The table lists the minimum direct gap, volume per atom, Young's modulus and elastic constant C33 of 12 crystals that contain silicon, calculated with PBEsol in SIESTA.

```
crystal,structure,minimum direct gap (eV),volume per atom (Å³),Young's modulus (GPa),C33 (GPa)
SiO2,rutile,5.197,7.901,493.0,697.2
ScTaSi2O8,I-4m2,3.875,10.335,286.7,486.5
TiSiC2,R3m,1.348,11.740,168.2,364.6
Sr2SiO4,I4/mmm,4.655,11.967,216.6,256.4
SiO2,P3_221,6.030,12.183,87.5,127.4
SiSnC2,R3m,2.088,13.272,281.9,386.0
Si11Sn,P-4m2,0.223,21.316,138.8,143.0
Si9Sn,I-4m2,0.175,21.528,136.3,140.8
Ga2SiS,I-42d,1.383,21.738,89.1,98.9
CdAg2SiS4,I-42m,1.202,21.835,44.8,85.2
SiGe3,P-4m2,0.528,22.444,123.8,123.0
MgSiAs2,I-42d,1.239,23.783,70.6,67.6
```

Of all entries, the Young's modulus is highest for SiO2 (rutile), at 493.0 GPa, and lowest for CdAg2SiS4, at 44.8 GPa. Crystals with a higher elastic constant C33 tend to have a higher Young's modulus as well. The tendency does not hold for TiSiC2 compared with Sr2SiO4. Although the elastic constant C33 of TiSiC2 is higher, 364.6 GPa as opposed to 256.4 GPa, its Young's modulus of 168.2 GPa is lower than the 216.6 GPa of Sr2SiO4.